This memo covers 13 crystals that contain nickel. Their Young's modulus, bulk modulus, formation energy and volume per atom come from MACE-MPA-0 calculations run in MACE and are given in the table that follows.

```
crystal       structure  Young's modulus (GPa)  bulk modulus (GPa)  formation energy (eV/atom)  volume per atom (Å³)
CsLaNi4As4         C2/m                  61.02                  66                       −0.49                 19.76
Nb2Ni            I4/mcm                 133.27                 195                       −0.18                 16.00
Al2NiAg            R-3m                  96.81                 101                       −0.21                 14.63
LaCo3Ni2           Cmmm                 122.30                 126                       −0.10                 14.52
AlInNi2          P4/mmm                 127.86                 145                       −0.29                 13.90
Ti3Al2Ni2Cu3       Amm2                 145.78                 130                       −0.22                 13.82
TiAl2Ni         Heusler                 155.41                 150                       −0.34                 13.77
FeCoNiPt         P4/mmm                 264.52                 211                       −0.09                 12.66
FeNi2Re            Pmmm                 274.54                 222                        0.03                 12.14
MnCoNi9Pt          P4mm                 254.05                 205                       −0.05                 11.56
Co2NiCu2           Imm2                 211.71                 174                        0.12                 11.32
FeCo2Ni            Pmm2                 186.77                 176                        0.02                 11.20
MnCoNi6            Pmm2                 216.39                 186                       −0.04                 11.17
```

- The table shows a positive tendency between bulk modulus and Young's modulus. A higher bulk modulus mostly comes with a higher Young's modulus.
- A counterexample: Nb2Ni (bulk modulus 195 GPa, Young's modulus 133.27 GPa) and Co2NiCu2 (bulk modulus 174 GPa, Young's modulus 211.71 GPa). The bulk modulus of Nb2Ni is higher, yet its Young's modulus is lower.
- Of the crystals listed, FeNi2Re has the highest bulk modulus (222 GPa) and CsLaNi4As4 has the lowest bulk modulus (66 GPa).